This table contains 14 crystals of space group C2/m. For each, the density, transverse speed of sound, minimum optical phonon frequency and bulk modulus were calculated with PET-OMat-S in UPET.

| crystal | density (g/cm³) | transverse speed of sound (km/s) | min. optical phonon at Γ (cm⁻¹) | bulk modulus (GPa) |
|---|---|---|---|---|
| Nb4VN5 | 7.67 | 3.719 | −153 | 268 |
| Li4NiPdAs4 | 4.63 | 2.140 | 75 | 47 |
| Ta3AlCo8 | 11.70 | 2.992 | 76 | 218 |
| Cu2Pd5 | 10.85 | 2.026 | 85 | 154 |
| Fe5CoNi4 | 8.48 | 2.920 | 100 | 162 |
| HfTa2NbC4 | 12.23 | 3.855 | 106 | 284 |
| NiCu2Pt | 12.58 | 2.325 | 106 | 183 |
| LiZr2S4 | 3.66 | 2.732 | 107 | 43 |
| PdIr4 | 19.85 | 2.823 | 111 | 285 |
| Na2HfCoO4 | 6.12 | 3.143 | 115 | 101 |
| Hf2TaNb2C5 | 11.05 | 4.025 | 124 | 269 |
| TiNbMo2 | 8.39 | 2.244 | 151 | 188 |
| Li2AlGaO4 | 4.16 | 4.378 | 206 | 136 |
| CrCoB8 | 4.42 | 6.758 | 206 | 264 |

The bulk modulus is highest for PdIr4, at 285 GPa, and lowest for LiZr2S4, at 43 GPa. As a tendency, the crystals with the higher bulk moduli also have the higher densities. CrCoB8 and Cu2Pd5 depart from this tendency. The bulk modulus of CrCoB8 is higher (264 GPa against 154 GPa), but its density is lower (4.42 g/cm³ against 10.85 g/cm³).

The table lists phonon frequencies, with imaginary frequencies entered as negative numbers. Any negative entry means the structure is not stable in this arrangement.